## Calculated elastic constant C12 and mean nearest-neighbour distance for crystals of space group P4_2/mmc

The table below lists the elastic constant C12 and mean nearest-neighbour distance of 7 crystals of space group P4_2/mmc. All values were calculated with PBEsol in VASP 6.6.1.

| crystal | C12 (GPa) | mean nearest-neighbour distance (Å) |
|---|---|---|
| ReW3 | 195.4 | 2.57 |
| TaW3 | 159.6 | 2.61 |
| NiO | 104.1 | 1.86 |
| CuO | 88.0 | 1.93 |
| AgO | 86.9 | 2.12 |
| PtTe | 35.9 | 2.59 |
| CuSe | 28.7 | 2.39 |

I looked for a link between mean nearest-neighbour distance and elastic constant C12 but found none that was clear in these data.